Crystals that contain platinum: density, mean nearest-neighbour distance and density of states near the Fermi level

VASP 6.6.1 was used with PBE to calculate the density, mean nearest-neighbour distance and density of states near the Fermi level of the 10 crystals that contain platinum tabulated below. Mean atomic masses are included for reference and are derived from the formulae, not from the calculations.

| crystal | density (g/cm³) | mean nearest-neighbour distance (Å) | mean atomic mass (u) | DOS within 0.2 eV of the Fermi level (states/eV per atom) |
|---|---|---|---|---|
| PtTeS (P3m1) | 9.03 | 2.559 | 118.2 | 0.262 |
| ZnPtSe2 (P-3m1) | 8.80 | 2.664 | 104.6 | 0.518 |
| PtRu4 (I4/mmm) | 14.03 | 2.634 | 119.9 | 0.975 |
| Cu2AuPt (F-43m) | 14.61 | 2.676 | 129.8 | 0.354 |
| TiPtRuSi2 (I-4m2) | 8.66 | 2.462 | 80.0 | 0.543 |
| PtRuSiGe (P4mm) | 11.30 | 2.572 | 99.2 | 0.405 |
| Al3NiPtRu (P4mm) | 8.96 | 2.565 | 72.6 | 0.294 |
| MnFeNi5Pt (Pmmm) | 10.40 | 2.513 | 74.9 | 0.712 |
| Au5Pt (C2/m) | 18.66 | 2.887 | 196.7 | 0.343 |
| MnFe3Pd2Pt2 (P4mm) | 12.09 | 2.689 | 103.2 | 0.686 |

In most cases, the entries with a larger mean nearest-neighbour distance are also those with a higher density. The trend does not hold for ZnPtSe2 and MnFeNi5Pt. Although ZnPtSe2 has the larger mean nearest-neighbour distance of the two (2.664 Å versus 2.513 Å), its density of 8.80 g/cm³ is lower than that of MnFeNi5Pt (10.40 g/cm³). ZnPtSe2 (2.664 Å) and Cu2AuPt (2.676 Å) are almost matched in mean nearest-neighbour distance, yet their density differs noticeably, at 8.80 g/cm³ and 14.61 g/cm³ respectively.